We calculated the volume per atom and density for 12 crystals of space group Pmmn and collected the results in the table below. The method was LDA, and the program was CP2K 2026.2. Note for beginners: the mean atomic mass was obtained from the chemical formula alone, not from the calculations.

```
crystal  mean atomic mass (u)  volume per atom (Å³)  density (g/cm³)
CdSnSbI                   120                 29.12              6.8
KAgBr2                     77                 26.93              4.7
Pb2SeS                    131                 25.72              8.5
ZrIN                       77                 23.23              5.5
CuTe                       96                 22.05              7.2
ZrBrN                      62                 20.48              5.0
ZrNCl                      47                 18.56              4.2
CoSBr                      57                 18.46              5.1
TiBrO                      48                 16.90              4.7
CrBrO                      49                 16.45              5.0
GaAlP2                     40                 16.03              4.1
MgZnO2                     30                  9.39              5.4
```

As a rule, a higher density went along with a higher mean atomic mass in this table. The rule was a tendency, and it had exceptions. The trend did not hold for every pair. MgZnO2 had the higher density (5.4 g/cm³ against 4.7 g/cm³), yet its mean atomic mass (30 u) was lower than that of KAgBr2 (77 u).

At first it may seem odd that KAgBr2 was less dense than MgZnO2 while having heavier atoms. The explanation was the space each atom occupied, 26.93 Å³ for KAgBr2 against 9.39 Å³ for MgZnO2. Density is mean atomic mass divided by volume per atom, and here the volume won. Of all the crystals, Pb2SeS had the highest density (8.5 g/cm³), while GaAlP2 had the lowest (4.1 g/cm³).

LDA usually gives volumes slightly smaller than measured ones, so the densities came out slightly too high.